**Density and mean nearest-neighbour distance for a set of crystals that contain magnesium**

The table below lists the density and mean nearest-neighbour distance of 18 crystals that contain magnesium, calculated with SevenNet-l3i5 in SevenNet.

```
crystal     structure  density (g/cm³)  mean nearest-neighbour distance (Å)
Mg4SiSnO8        P3m1            3.783                                1.878
Mg2SiO4          Pbam            3.676                                1.886
Mg2GeO4        spinel            4.228                                1.887
MgSnO2             Cm            4.517                                2.001
MgZn2SnO4          P1            5.072                                2.019
MgZn3SnO6         R3m            5.319                                2.024
Ca2MgZn3O6         R3            3.922                                2.030
La2MgCrO6         R-3            6.152                                2.049
Mg2Sn3O8       P6_3mc            5.392                                2.067
MgZnCl4          Cmmm            2.874                                2.453
MgGa3Ni4         R-3m            7.664                                2.501
MgSnPb3S5        I4mm            6.073                                2.703
MgZnTe2          Cmmm            4.245                                2.717
Mg6BiSbAs2       Aem2            3.791                                2.740
Mg3ZnTe4        P-43m            4.034                                2.746
Mg6BiSbAs2         C2            3.795                                2.750
Mg3Au        P6_3/mmc            5.463                                2.753
Mg14AlSb        P-6m2            2.253                                3.128
```

The highest density in the table belongs to MgGa3Ni4 (7.664 g/cm³), the lowest to Mg14AlSb (2.253 g/cm³). In this set, knowing the density of a crystal says little about its mean nearest-neighbour distance. The 3 crystals that contain antimony have a mean density of 3.280 g/cm³. The others average 4.828 g/cm³. Close in density (6.152 g/cm³ vs. 6.073 g/cm³), La2MgCrO6 and MgSnPb3S5 still differ clearly in mean nearest-neighbour distance: 2.049 Å against 2.703 Å.